# Crystals of space group P2/m that contain sulfur: calculated lattice parameter a, lattice parameter b, density and formation energy

For 11 crystals of space group P2/m that contain sulfur, the lattice parameter a, lattice parameter b, density and formation energy given below were computed with SevenNet at the SevenNet-l3i5+D3(BJ) level.

| crystal | a (Å) | b (Å) | density (g/cm³) | formation energy (eV/atom) |
|---|---|---|---|---|
| Bi4Te4SO | 7.1346 | 4.136 | 8.167 | -0.39 |
| Bi4Se3S3 | 7.0329 | 4.078 | 7.244 | -0.43 |
| HfPtS4 | 5.5421 | 3.571 | 7.167 | -1.03 |
| Hf3PtS8 | 8.2483 | 3.590 | 6.598 | -1.35 |
| PtSnS4 | 5.4196 | 3.617 | 6.126 | -0.49 |
| ZrPtS4 | 5.5293 | 3.580 | 5.926 | -0.99 |
| Hf3SnS8 | 8.5122 | 3.615 | 5.777 | -1.41 |
| TiPtS4 | 5.4035 | 3.469 | 5.654 | -0.91 |
| ZrHf3S8 | 8.5148 | 3.612 | 5.618 | -1.68 |
| Hf3TiS8 | 8.3854 | 3.549 | 5.586 | -1.62 |
| ZrHfS4 | 5.7685 | 3.622 | 5.040 | -1.66 |

- Crystals with a higher density tend to have a higher formation energy.
- One departure from the trend concerns Hf3PtS8 and TiPtS4: the density of Hf3PtS8 is higher (6.598 g/cm³ versus 5.654 g/cm³), yet its formation energy (-1.35 eV/atom) is lower than that of TiPtS4 (-0.91 eV/atom).
- Substitution down a single group, as in TiPtS4 -0.91 eV/atom, ZrPtS4 -0.99 eV/atom, HfPtS4 -1.03 eV/atom, lowers the formation energy at each step.
- Separating the 6 crystals that contain hafnium from the rest gives mean formation energy values of -1.46 eV/atom and -0.64 eV/atom, respectively.